For 11 point defects in crystals that contain aluminium, the maximum gap near the Fermi level and maximum atomic spin moment were calculated with HSEsol, using the unnamed code. The results are given in the table below. The calculations were performed on crystal structures previously relaxed with PBEsol.

```
crystal     crystal structure                                                                defect  max. gap near the Fermi level (eV)  max. spin moment of an atom (μB)
LiAlO2                   R-3m                                          Al vacancy, cell of 63 atoms                                 6.9                             0.394
Sc3AlO6                    R3                                      F interstitial, cell of 41 atoms                                 5.4                             0.333
LuAlGa2O6                  R3                                            Zn-doped, cell of 40 atoms                                 4.4                             0.127
TaAlO4                   C2/m                                            Cl-doped, cell of 36 atoms                                 4.3                             0.191
AlGaO3                    R32                                            Hg-doped, cell of 40 atoms                                 3.8                             0.189
AlN                  wurtzite  Ge-doped, +2.4% biaxial strain in the (0001) plane, cell of 72 atoms                                 3.7                             0.149
Sc2AlInO6                  R3                                            Sn-doped, cell of 40 atoms                                 3.4                             0.158
YAlIn2O6                   R3                                                                25% Ce                                 3.0                             0.908
YAlGaInO6                  R3                                            Sn-doped, cell of 40 atoms                                 2.7                             0.174
ScAl3Ga2N6                 Cm                            Ga vacancy (site 1 of 2), cell of 35 atoms                                 2.3                             0.539
AlGa2P3                  P3m1                                            Pb-doped, cell of 36 atoms                                 1.1                             0.103
```

At the upper end of the maximum atomic spin moment values is YAlIn2O6 with 25% Ce, with 0.908 μB. At the lower end is Pb-doped AlGa2P3, with 0.103 μB. No consistent pattern links the maximum atomic spin moment to the maximum gap near the Fermi level here.